Calculated gap between filled and empty levels and change in volume per atom for nitrogen-doped crystals

For 14 nitrogen-doped crystals, the table gives gap between filled and empty levels and change in volume per atom. Everything in it was computed with PBE in the unnamed code.

| crystal | crystal structure | defect | gap between filled and empty levels (eV) | change in volume (%) |
|---|---|---|---|---|
| MnO | R-3m | N-doped, +4.5% biaxial strain in the (0001) plane, cell of 32 atoms | 0.00 | -0.7 |
| SnSO | P2_13 | N-doped, cell of 48 atoms | 0.00 | 0.1 |
| CdHg2Te2Se | P3m1 | N-doped, cell of 24 atoms | 0.00 | -5.1 |
| TiSiC2 | R3m | N-doped, cell of 48 atoms | 0.00 | -0.3 |
| BaBe3O4 | P-62c | N-doped, cell of 64 atoms | 0.00 | 0.4 |
| WMoO6 | P4mm | N-doped, cell of 32 atoms | 0.00 | -0.1 |
| Y2O3 | C2/m | N-doped, cell of 30 atoms | 0.29 | 0.4 |
| Sc2O3 | C2/m | N-doped, cell of 30 atoms | 0.67 | 0.7 |
| SiO2 | rutile | N-doped, +1% biaxial strain in the (001) plane, cell of 24 atoms | 0.71 | 0.5 |
| HfSiO4 | I4_1/amd | N-doped, cell of 36 atoms | 0.71 | 0.6 |
| RbNaH2O2 | Pm | N-doped, +1% biaxial strain in the (001) plane, cell of 36 atoms | 0.91 | 0.0 |
| ZrHf3O8 | P1 | N-doped, cell of 24 atoms | 0.96 | 0.6 |
| LaYGeO5 | Pc | N-doped, cell of 32 atoms | 1.09 | 1.2 |
| MgGeSnO5 | Amm2 | N-doped, cell of 48 atoms | 1.22 | 1.0 |

- Of all the crystals listed, N-doped LaYGeO5 has the largest change in volume per atom and N-doped CdHg2Te2Se the smallest change in volume per atom: 1.2 % and -5.1 %, respectively.
- As a rule, a larger gap between filled and empty levels goes along with a larger change in volume per atom in this table, though it doesn't hold for every pair.
- N-doped RbNaH2O2 doesn't fit that tendency. Its gap between filled and empty levels is larger than that of N-doped Sc2O3 (0.91 eV against 0.67 eV), yet its change in volume per atom is smaller (0.0 % against 0.7 %).